Calculated minimum direct gap, density and volume per atom for crystals that contain carbon

We calculate the minimum direct gap, density and volume per atom of 16 crystals that contain carbon with r2SCAN+D3(BJ), running the unnamed code, and collect the results in this table. The formula alone fixes the mean atomic mass, so this column is not a calculated result.

| crystal | structure | minimum direct gap (eV) | mean atomic mass (u) | density (g/cm³) | volume per atom (Å³) |
|---|---|---|---|---|---|
| LiH3CS3 | Pna2_1 | 2.779 | 14.8 | 1.362 | 18.006 |
| H2C9S2I2N2 | P-1 | 1.609 | 26.8 | 2.783 | 16.008 |
| AuC2N3 | Cmcm | 2.527 | 43.8 | 5.308 | 13.713 |
| H2C9S2N2Cl2 | P-1 | 1.419 | 16.1 | 1.976 | 13.501 |
| AsH2C8SF3 | P-1 | 1.554 | 17.5 | 2.313 | 12.544 |
| CuCNO | P6_3mc | 1.815 | 26.4 | 3.697 | 11.852 |
| H2C8SNF3 | P-1 | 2.438 | 13.4 | 1.898 | 11.731 |
| PbH9C3Cl | P2_1/m | 4.141 | 20.6 | 2.922 | 11.680 |
| ZrSi4C5 | R3m | 0.941 | 26.4 | 3.850 | 11.369 |
| H6C14SN2OF2 | P-1 | 0.380 | 11.1 | 1.681 | 10.950 |
| H7C14N2Cl | P-1 | 0.162 | 9.9 | 1.556 | 10.610 |
| H2C4NO | P2_1/c | 3.320 | 10.0 | 1.578 | 10.531 |
| HgH6C2 | P2_1/c | 4.600 | 25.6 | 4.059 | 10.485 |
| H8C16O3 | P2_12_12_1 | 3.091 | 9.2 | 1.545 | 9.879 |
| PH13C16O2 | P-1 | 1.341 | 8.4 | 1.482 | 9.393 |
| H16Se2C11 | P-1 | 1.682 | 10.6 | 1.880 | 9.328 |

Across these crystals, the minimum direct gap and the density do not relate in any obvious pattern.